## Crystals of space group R3m and their elastic constant C33, mean nearest-neighbour distance, elastic constant C12 and elastic constant C13

The following table holds calculated elastic constant C33, mean nearest-neighbour distance, elastic constant C12 and elastic constant C13 for 9 crystals of space group R3m. VASP was used with PBE for all of them.

\begin{tabular}{lrrrr}
\hline
crystal & C33 (GPa) & mean nearest-neighbour distance (Å) & C12 (GPa) & C13 (GPa) \\
\hline
Ti2InNi2P & 225.2 & 2.383 & 94.4 & 87.87 \\
ZnGeN2 & 289.8 & 1.892 & 106.0 & 69.53 \\
Al5As3P2 & 146.6 & 2.422 & 45.0 & 36.44 \\
Cd3Hg2Se2S3 & 80.2 & 2.602 & 38.1 & 33.24 \\
Cd5Se4S & 77.5 & 2.648 & 36.1 & 31.77 \\
Al2Ga2SbAs3 & 120.7 & 2.507 & 46.2 & 28.18 \\
ZnCd3HgTe5 & 64.9 & 2.811 & 26.0 & 23.35 \\
CsLaNF & 74.8 & 2.678 & 41.5 & 23.12 \\
CsKPtBr3Cl3 & 18.1 & 2.684 & 5.6 & 4.64 \\
\hline
\end{tabular}

As a rule, a larger mean nearest-neighbour distance goes with a lower elastic constant C33 in this table. An exception is ZnCd3HgTe5. Its mean nearest-neighbour distance of 2.811 Å is larger than the 2.684 Å of CsKPtBr3Cl3. Its elastic constant C33 of 64.9 GPa is higher than the 18.1 GPa of CsKPtBr3Cl3. Not every crystal here has been made. These calculations cannot tell which ones can be. Some are known only from calculations.